# Density and volume per atom across crystals that contain strontium

Calculated values of the density and volume per atom are reported here for 8 crystals that contain strontium. All calculations used SevenNet-l3i5 as implemented in SevenNet 0.13.0.

```
crystal       structure  density (g/cm³)  volume per atom (Å³)
Sr2ZnReO6         Fm-3m              6.7                12.935
SrZr2PbO6         I-42m              6.6                14.511
Sr3Ti2SnO9       P4/mmm              5.4                12.804
Sr3Fe2CuO6       P4/mmm              5.3                14.050
SrSnF4             R-3m              4.6                16.811
Sr2MgSi2O7      P-42_1m              3.6                14.278
Sr2Ca2Al6O13       Fmm2              2.8                15.918
SrLi4CS           P-6m2              2.1                17.871
```

Crystals with a higher density tend to have a smaller volume per atom. The tendency does not hold for SrZr2PbO6 compared with Sr3Fe2CuO6. Although the density of SrZr2PbO6 is higher, 6.6 g/cm³ as opposed to 5.3 g/cm³, its volume per atom of 14.511 Å³ is larger than the 14.050 Å³ of Sr3Fe2CuO6. The higher density of SrZr2PbO6 relative to Sr3Fe2CuO6 arises despite its larger volume per atom. The explanation lies wholly in the mean atomic mass, which is 57 u for SrZr2PbO6 and 45 u for Sr3Fe2CuO6. The highest density in the table belongs to Sr2ZnReO6 (6.7 g/cm³). The lowest belongs to SrLi4CS (2.1 g/cm³).